Summary of minimum direct gap and effective electron mass for crystals that contain lithium

Calculations with rev-vdW-DF2 in CP2K were carried out for 7 crystals that contain lithium, and the resulting minimum direct gap and effective electron mass are collected below. The crystal structures had been relaxed beforehand with r2SCAN. Some of the crystals considered exist only on paper. Calculations of this kind do not settle whether all of them can be made.

| crystal | minimum direct gap (eV) | electron mass (mₑ) |
|---|---|---|
| Cs3RbLi2In2I12 (R3m) | 1.02 | 0.408 |
| Cs3RbLi2In2Br12 (R3m) | 2.13 | 0.506 |
| NaLiSn4Cl10 (I422) | 2.88 | 0.580 |
| KLiSn4Cl10 (I422) | 2.95 | 0.590 |
| CsLiSn4Cl10 (I422) | 2.96 | 0.614 |
| Li5Cl2F3 (R-3m) | 4.61 | 0.704 |
| Cs3RbLi2In2F12 (R3m) | 5.42 | 0.671 |

A larger minimum direct gap mostly goes with a larger effective electron mass. One departure from this is found for Cs3RbLi2In2F12 compared with Li5Cl2F3. The minimum direct gap is larger for Cs3RbLi2In2F12 (5.42 eV against 4.61 eV), but the effective electron mass is smaller (0.671 mₑ against 0.704 mₑ). Averaged over the 3 crystals that contain indium, the effective electron mass is 0.528 mₑ. For the remaining crystals the average is 0.622 mₑ.